## Films that contain nickel: mean nearest-neighbour distance and surface energy

The table lists the mean nearest-neighbour distance and surface energy of 20 films that contain nickel. All values were calculated with CHGNet 0.3.0 in the chgnet package.

| crystal | crystal structure | film | mean nearest-neighbour distance (Å) | surface energy (J/m²) |
|---|---|---|---|---|
| MnNi2Sn(110) | Heusler | 4.2 Å | 2.4683 | 0.75 |
| FeNi3(111) | Cu3Au type | 6.0 Å | 2.4776 | 1.37 |
| FeNiB2(010) | Amm2 | 8.6 Å | 1.9457 | 1.54 |
| NiTe(10-10) | NiAs type | 6.9 Å | 2.5858 | 0.33 |
| YNi2B2C(100) | I4/mmm | 7.1 Å | 1.8209 | 1.08 |
| NiSi(001) | P2_13 | 9.0 Å | 2.2950 | 0.62 |
| Hf2NiCu(010) | Amm2 | 4.8 Å | 2.5776 | 1.45 |
| NiSb(11-20) | NiAs type | 5.9 Å | 2.5587 | 0.57 |
| MnInNi2(110) | Heusler | 6.3 Å | 2.5314 | 0.90 |
| Al2CoNi(110) | P4/mmm | 4.0 Å | 2.4218 | 1.30 |
| NiRu(11-20) | R-3m | 7.8 Å | 2.4914 | 1.81 |
| MnAlNi2(110) | Heusler | 6.1 Å | 2.4447 | 1.19 |
| YNi(010) | Pnma | 8.1 Å | 2.6079 | 0.87 |
| FeNi(100) | P4/nmm | 7.3 Å | 2.4342 | 1.72 |
| NiPt(11-20) | R-3m | 9.4 Å | 2.5593 | 1.46 |
| Y2ZnNiO6(11-20) | R-3 | 8.1 Å | 1.9745 | 0.64 |
| CoNiIrSi6(100) | Imm2 | 5.7 Å | 2.2947 | 0.88 |
| NiCu(11-20) | R-3m | 4.9 Å | 2.4269 | 1.64 |
| TiNi(010) | P2_1/m | 9.9 Å | 2.4929 | 1.28 |
| ZrNiSn(110) | half-Heusler | 6.4 Å | 2.6168 | 1.07 |

There is no clear trend between surface energy and mean nearest-neighbour distance in this set of crystals. The mean nearest-neighbour distance is largest for ZrNiSn(110), at 2.6168 Å. It is smallest for YNi2B2C(100), at 1.8209 Å. A similar surface energy does not mean a similar mean nearest-neighbour distance. YNi2B2C(100) and ZrNiSn(110) have 1.08 J/m² and 1.07 J/m² for surface energy. For mean nearest-neighbour distance they have 1.8209 Å and 2.6168 Å.